# Results for point defects in crystals that contain germanium: maximum gap near the Fermi level and distance to the site's neighbours

The 19 point defects in crystals that contain germanium in the table below were calculated with r2SCAN in VASP, and for each we give the maximum gap near the Fermi level and distance to the site's neighbours.

| crystal | crystal structure | defect | max. gap near the Fermi level (eV) | mean distance to neighbours (Å) |
|---|---|---|---|---|
| SiGeSnN4 | Imma | Sb-doped, cell of 28 atoms | 2.0 | 2.096 |
| Sc2SiGeO7 | Cm | 14.3% N | 2.2 | 1.728 |
| Ge2TeSe | Cm | 12.5% As | 0.4 | 2.839 |
| Si9Ge | R3m | B-doped, cell of 30 atoms | 0.6 | 2.104 |
| GeSnSe2S2 | – | 16.7% Ga, sheet | 0.7 | 2.564 |
| SiGe5N8 | I-4 | 12.5% S | 0.9 | 2.221 |
| SiGeO4 | Cm | 25% B | 4.5 | 1.463 |
| Si10GeSn | Cm | Al-doped, cell of 36 atoms | 0.3 | 2.432 |
| Ge3Sn3N8 | P-6 | C-doped, cell of 28 atoms | 1.0 | 2.001 |
| Si7Ge5 | Cm | 7.14% Al | 0.6 | 2.451 |
| GeSiC2 | P-4m2 | B-doped, cell of 32 atoms | 1.4 | 1.966 |
| Si13Ge3 | R3m | As-doped, cell of 32 atoms | 0.3 | 2.445 |
| Si5Ge3 | P-43m | 10% In | 0.3 | 2.509 |
| SiGeSn2O8 | Cmmm | In-doped, cell of 24 atoms | 2.3 | 2.108 |
| Ge3N4 | Fd-3m | Mn-doped, cell of 28 atoms | 1.7 | 1.987 |
| Si2GeSnO8 | Pm | 25% Al | 3.2 | 1.903 |
| Si2Ge | P3m1 | Al-doped, cell of 24 atoms | 0.6 | 2.434 |
| GeC | zinc blende | N-doped, cell of 32 atoms | 1.6 | 2.013 |
| Si3Ge3N8 | P-6 | S-doped, cell of 28 atoms | 3.0 | 2.130 |

The distance to the site's neighbours and the maximum gap near the Fermi level largely run against each other here: a larger distance to the site's neighbours usually comes with a smaller maximum gap near the Fermi level. The trend does not hold for S-doped Si3Ge3N8 and B-doped GeSiC2. Although the distance to the site's neighbours of S-doped Si3Ge3N8 is larger (2.130 Å versus 1.966 Å), its maximum gap near the Fermi level (3.0 eV) is larger than that of B-doped GeSiC2 (1.4 eV). A second exception is GeSnSe2S2 with 16.7% Ga, which has a larger distance to the site's neighbours than Al-doped Si10GeSn (2.564 Å against 2.432 Å), yet its maximum gap near the Fermi level is larger than that of Al-doped Si10GeSn (0.7 eV against 0.3 eV). Of the crystals listed, 4 contain oxygen. Their distance to the site's neighbours averages 1.800 Å, against 2.279 Å for the remaining ones. Looking at the distance to the site's neighbours, the largest value belongs to Ge2TeSe with 12.5% As (2.839 Å) and the smallest to SiGeO4 with 25% B (1.463 Å).